Band gaps of 9 crystals that contain tantalum, from HSE06@PBE calculations in GPAW. Before these calculations, all structures were relaxed with PBE. Mean atomic mass comes from the formula alone.

```json
[
  {"crystal": "LaLuTa2O8 (P-1)", "mean atomic mass (u)": 67.0, "band gap (eV)": 5.959},
  {"crystal": "Lu2TaNbSi4O16 (P-4m2)", "mean atomic mass (u)": 41.3, "band gap (eV)": 4.811},
  {"crystal": "LuTaO4 (I-4m2)", "mean atomic mass (u)": 70.0, "band gap (eV)": 4.501},
  {"crystal": "Na4Ta3SbO12 (P-1)", "mean atomic mass (u)": 47.4, "band gap (eV)": 4.444},
  {"crystal": "Na2TaNbO6 (Amm2)", "mean atomic mass (u)": 41.6, "band gap (eV)": 4.106},
  {"crystal": "Ta2O5 (Pmm2)", "mean atomic mass (u)": 63.1, "band gap (eV)": 3.794},
  {"crystal": "LuTaN2F2 (P-4m2)", "mean atomic mass (u)": 70.3, "band gap (eV)": 3.597},
  {"crystal": "TaAsP4O10 (Pc)", "mean atomic mass (u)": 33.7, "band gap (eV)": 3.230},
  {"crystal": "TaNbSe5 (Pmn2_1)", "mean atomic mass (u)": 95.5, "band gap (eV)": 1.559}
]
```

Here, knowing mean atomic mass says little about band gap. The largest band gap belongs to LaLuTa2O8 at 5.959 eV, the smallest band gap to TaNbSe5 at 1.559 eV.

Some of these crystals exist only on paper, and calculations of this kind cannot tell whether they can be made.